**Films with (110) faces that contain nitrogen: mean nearest-neighbour distance and work function**

This table holds 16 films with (110) faces that contain nitrogen. The mean nearest-neighbour distance and work function shown for each were calculated with r2SCAN in the unnamed plane-wave code.

| crystal | crystal structure | film | mean nearest-neighbour distance (Å) | work function (eV) |
|---|---|---|---|---|
| Y4TaN5(110) | I4 | 5.3 Å | 2.17 | 2.5 |
| GeN2(110) | Pa-3 | 6.6 Å | 1.57 | 5.0 |
| TaNbN2(110) | Cmc2_1 | 12.3 Å | 2.15 | 2.9 |
| HfTi2CN2(110) | I4/mmm | 4.4 Å | 2.09 | 2.6 |
| Hf6Al2CN(110) | C2/m | 12.7 Å | 2.33 | 3.4 |
| ZrTiN2(110) | P4/mmm | 6.6 Å | 2.15 | 2.3 |
| WMoN2(110) | Pmm2 | 7.0 Å | 2.08 | 3.8 |
| Zr2AsN(110) | P4/mmm | 10.1 Å | 2.30 | 3.7 |
| Zr2CN(110) | P4/mmm | 13.8 Å | 2.27 | 2.9 |
| ZrHfN2(110) | P4/mmm | 11.3 Å | 2.24 | 2.2 |
| TiN(110) | rock salt | 17.8 Å | 2.07 | 3.0 |
| Hf3CN2(110) | I4/mmm | 11.4 Å | 2.21 | 2.4 |
| Ti2N(110) | rutile | 6.9 Å | 2.03 | 3.6 |
| Ti2CN(110) | P4/mmm | 12.9 Å | 2.09 | 3.5 |
| ZrN(110) | rock salt | 4.8 Å | 2.22 | 3.0 |
| In5Sb3N2(110) | – | 12 Å, N at the surface | 2.42 | 4.1 |

Among these crystals, knowing the work function tells me little about the mean nearest-neighbour distance.